The following table holds calculated values. It gives the elastic constant C11 and formation energy for 10 crystals of space group R3m. The calculations used PET-OMat-S in UPET 0.3.1.

| crystal | C11 (GPa) | formation energy (eV/atom) |
|---|---|---|
| In4CdP4Se | 97.7 | -0.297 |
| RuPbP2 | 99.4 | 0.054 |
| Zr2Co2SbAs | 228.6 | -0.802 |
| GaInSb2 | 71.0 | -0.107 |
| YScAl2N4 | 378.4 | -1.389 |
| AlHgSbSe | 69.1 | -0.254 |
| CrAgSeS | 109.4 | -0.351 |
| NbRuCN | 496.1 | -0.215 |
| HfFe2MoSb2 | 233.1 | -0.249 |
| ScGe3B3 | 126.2 | 0.369 |

Knowing the elastic constant C11 of a crystal here says little about its formation energy. No crystal in the table has an elastic constant C11 above that of NbRuCN, which is 496.1 GPa. None has an elastic constant C11 below that of AlHgSbSe, which is 69.1 GPa.